The minimum direct gaps of 11 crystals that contain sulfur were computed with Quantum ESPRESSO 7.5, using PBE+D3, and are shown in the following table. Before these calculations, all structures were relaxed with PBE+D3(BJ). The mean atomic mass is given by the formula of each crystal and was not computed.

```
crystal           minimum direct gap (eV)  mean atomic mass (u)
In2SeS (P-3m1)                       0.58                    85
InS (P-6m2)                          0.73                    73
InS (C2/m)                           1.46                    73
Li2Be2CS (P4mm)                      2.13                    13
HgS (P3_221)                         1.25                   116
In4Se3S (P3m1)                       0.39                    91
SiS2 (CdI2 type)                     1.97                    31
Ga2SeS (R3m)                         1.03                    63
BiSbTe2S (R3m)                       0.44                   124
SiS2 (Ibam)                          2.99                    31
In4Se3S (P-6m2)                      0.32                    91
```

On the whole, a larger minimum direct gap goes together with a lower mean atomic mass in this table. Compare HgS with In2SeS. The minimum direct gap of HgS is larger (1.25 eV against 0.58 eV), while its mean atomic mass is higher (116 u against 85 u), contrary to the tendency. The mean minimum direct gap is 0.58 eV for the 4 crystals that contain selenium and 1.57 eV for all others.